**Values of density, formation energy and volume per atom for crystals of space group C222**

Listed below are 9 crystals of space group C222 with their density, formation energy and volume per atom. All values were computed with WC using SIESTA 5.4.2.

| crystal | density (g/cm³) | formation energy (eV/atom) | volume per atom (Å³) |
|---|---|---|---|
| TiNb3O8 | 5.43 | -2.84 | 11.576 |
| HfNb3O8 | 6.61 | -2.89 | 12.242 |
| W2MoSi6 | 8.67 | -0.41 | 13.447 |
| LaScTa2O8 | 6.29 | -3.28 | 14.828 |
| Ti2GeO6 | 2.58 | -2.54 | 18.903 |
| Ga6AsP5 | 4.28 | -0.38 | 20.975 |
| Al6AsP5 | 2.56 | -0.57 | 21.175 |
| In6AsP5 | 4.82 | -0.20 | 26.362 |
| Hg3Te2Se | 7.71 | -0.18 | 33.598 |

Crystals with a higher formation energy tend to have a larger volume per atom. The trend does not hold for TiNb3O8 relative to LaScTa2O8: formation energy -2.84 eV/atom against -3.28 eV/atom, volume per atom 11.576 Å³ against 14.828 Å³. The crystal with the higher formation energy thus has the smaller volume per atom. Mean formation energy: -2.89 eV/atom for the 4 crystals that contain oxygen, -0.35 eV/atom for the rest.